## Table: mean nearest-neighbour distance and density of states near the Fermi level of crystals that contain tellurium

We calculated mean nearest-neighbour distance and density of states near the Fermi level for 13 crystals that contain tellurium. The method was PBEsol and the program was VASP 6.6.1. The results are collected in the table below. One column needs no calculation at all. The mean atomic mass comes straight from the chemical formula.

| crystal | structure | mean nearest-neighbour distance (Å) | DOS within 0.2 eV of the Fermi level (states/eV per atom) | mean atomic mass (u) |
|---|---|---|---|---|
| CrTeO6 | P4/mmm | 1.826 | 0.3 | 34 |
| GeTeS4 | Cmmm | 2.454 | 0.3 | 55 |
| Sc2TeSe | R-3m | 2.736 | 0.6 | 74 |
| GeTeSe4 | Cmmm | 2.609 | 0.6 | 86 |
| ZnCdCuTe3 | Imm2 | 2.607 | 0.4 | 104 |
| Cd2SnTeSe2 | P3m1 | 2.884 | 0.1 | 105 |
| Ba2Zr2Te3Se3 | Amm2 | 2.914 | 0.2 | 108 |
| SnAs2Te4 | I-4m2 | 2.878 | 0.6 | 111 |
| Cd2SnTe3 | I4/mmm | 3.015 | 0.3 | 121 |
| Gd2TeSe | R-3m | 2.925 | 0.9 | 130 |
| InPbTe2 | P4/mmm | 3.159 | 0.4 | 144 |
| Hf5Te4 | I4/m | 2.905 | 0.5 | 156 |
| SmBiTe | P4/nmm | 3.167 | 3.3 | 162 |

Most crystals with a larger mean nearest-neighbour distance also have a higher mean atomic mass. This is a tendency, not a strict rule. Not every pair fits. Compare Cd2SnTe3 (mean nearest-neighbour distance 3.015 Å, mean atomic mass 121 u) with Hf5Te4 (mean nearest-neighbour distance 2.905 Å, mean atomic mass 156 u). The mean nearest-neighbour distance is larger for Cd2SnTe3, and yet the mean atomic mass is lower.

Likewise, compare Sc2TeSe with ZnCdCuTe3. The mean nearest-neighbour distance is larger for Sc2TeSe, at 2.736 Å rather than 2.607 Å. The mean atomic mass does not follow this order. It is lower for Sc2TeSe, 74 u against 104 u. The largest mean nearest-neighbour distance in this set belongs to SmBiTe, and the smallest mean nearest-neighbour distance belongs to CrTeO6. Their values are 3.167 Å and 1.826 Å.